# Calculated density, formation energy and mean nearest-neighbour distance for crystals that contain gallium

This table lists the density, formation energy and mean nearest-neighbour distance of 19 crystals that contain gallium. The values were calculated with MACE-MPA-0 in MACE 0.3.16. The mean atomic mass is not a calculated result. It follows directly from the chemical formula.

| crystal | density (g/cm³) | formation energy (eV/atom) | mean nearest-neighbour distance (Å) | mean atomic mass (u) |
|---|---|---|---|---|
| GaBi5 (P-62m) | 10.2 | 0.11 | 3.38 | 185.8 |
| ErGa5Co (P4/mmm) | 7.9 | -0.47 | 2.62 | 82.1 |
| MgGa2As2 (R-3m) | 4.8 | -0.33 | 2.57 | 62.7 |
| GaFe3 (Cu3Au type) | 8.0 | -0.09 | 2.59 | 59.3 |
| NaGa3 (Fm-3m) | 4.7 | -0.03 | 2.98 | 58.0 |
| AlGa2As2P (C2) | 4.3 | -0.43 | 2.42 | 57.9 |
| GaInCdO4 (R3m) | 6.4 | -1.66 | 2.07 | 51.6 |
| Ga3In2N5 (R3m) | 6.3 | -0.22 | 2.01 | 50.9 |
| ZnGa2In2CdO8 (Pm) | 6.3 | -1.73 | 2.03 | 48.2 |
| Li8AlGaIn4As2 (C2/m) | 4.4 | -0.30 | 2.74 | 47.6 |
| Al2Ga2AsP3 (Pm) | 3.5 | -0.50 | 2.39 | 45.2 |
| AlGa6InN8 (P1) | 5.8 | -0.56 | 1.95 | 42.0 |
| GaN (zinc blende) | 6.0 | -0.52 | 1.96 | 41.9 |
| GaAlP2 (Pm) | 3.2 | -0.53 | 2.38 | 39.7 |
| YScGa2O6 (P2_1/c) | 5.0 | -2.71 | 1.93 | 36.9 |
| AlGaBP3 (P3m1) | 3.1 | -0.21 | 2.18 | 33.4 |
| TiGaO3 (cubic perovskite) | 4.6 | -2.06 | 2.12 | 33.1 |
| MgGa2O4 (R3m) | 5.1 | -2.27 | 1.96 | 32.5 |
| Li3Ga2 (R-3m) | 3.5 | -0.33 | 2.67 | 32.1 |

GaBi5 has a formation energy of 0.11 eV/atom. This is the highest formation energy in the table. YScGa2O6 has the lowest formation energy, at -2.71 eV/atom. In most cases, a larger mean nearest-neighbour distance goes with a higher formation energy. The trend does not hold for ErGa5Co and AlGaBP3. ErGa5Co has a mean nearest-neighbour distance of 2.62 Å, while AlGaBP3 has 2.18 Å. However, ErGa5Co has a formation energy of -0.47 eV/atom, which is lower than the -0.21 eV/atom of AlGaBP3. Compare Ga3In2N5 and ZnGa2In2CdO8. Their mean nearest-neighbour distance is almost the same, 2.01 Å and 2.03 Å. Their formation energy is not, with -0.22 eV/atom for Ga3In2N5 and -1.73 eV/atom for ZnGa2In2CdO8.